A comparison of minimum direct gap and volume per atom in crystals that contain titanium

For each of 17 crystals that contain titanium, the minimum direct gap and volume per atom given in the table were obtained from vdW-DF-C09 calculations carried out with SIESTA.

<table>
<tr><th>crystal</th><th>minimum direct gap (eV)</th><th>volume per atom (Å³)</th></tr>
<tr><td>TiBrN (Pmmn)</td><td>0.54</td><td>17.581</td></tr>
<tr><td>CaTiO3 (I4/mcm)</td><td>2.37</td><td>11.090</td></tr>
<tr><td>MgTiO3 (P4mm)</td><td>3.17</td><td>12.067</td></tr>
<tr><td>BaTiO3 (Amm2)</td><td>2.29</td><td>12.751</td></tr>
<tr><td>Ca2TiSnO6 (Fm-3m)</td><td>3.24</td><td>12.355</td></tr>
<tr><td>TiSnS4 (I-4m2)</td><td>0.30</td><td>23.632</td></tr>
<tr><td>Ba2ZrTiO6 (Fm-3m)</td><td>2.32</td><td>13.615</td></tr>
<tr><td>HfTiPb2O6 (Fm-3m)</td><td>2.48</td><td>13.075</td></tr>
<tr><td>Sr2ZrTiO6 (Pmm2)</td><td>2.83</td><td>13.088</td></tr>
<tr><td>SrTi2SnO6 (P4/mmm)</td><td>1.69</td><td>11.931</td></tr>
<tr><td>PbTiO3 (P4mm)</td><td>1.84</td><td>12.254</td></tr>
<tr><td>Sr2TiSnO6 (I4/m)</td><td>2.90</td><td>12.603</td></tr>
<tr><td>TiZnO3 (I4/mcm)</td><td>1.62</td><td>10.334</td></tr>
<tr><td>TiNF (half-Heusler)</td><td>2.32</td><td>9.733</td></tr>
<tr><td>Ba2ZrTiO6 (Amm2)</td><td>3.02</td><td>13.916</td></tr>
<tr><td>TiO2 (Pbcn)</td><td>2.70</td><td>10.168</td></tr>
<tr><td>CaTiSnPbO6 (F-43m)</td><td>3.02</td><td>12.707</td></tr>
</table>

No clear relation between volume per atom and minimum direct gap is apparent in this table. A comparison of Ca2TiSnO6 and PbTiO3 shows that a nearly equal volume per atom (12.355 Å³, 12.254 Å³) can go with a clearly different minimum direct gap (3.24 eV, 1.84 eV). The largest minimum direct gap in the table belongs to Ca2TiSnO6, with 3.24 eV. At the other end of the range lies TiSnS4, with 0.30 eV.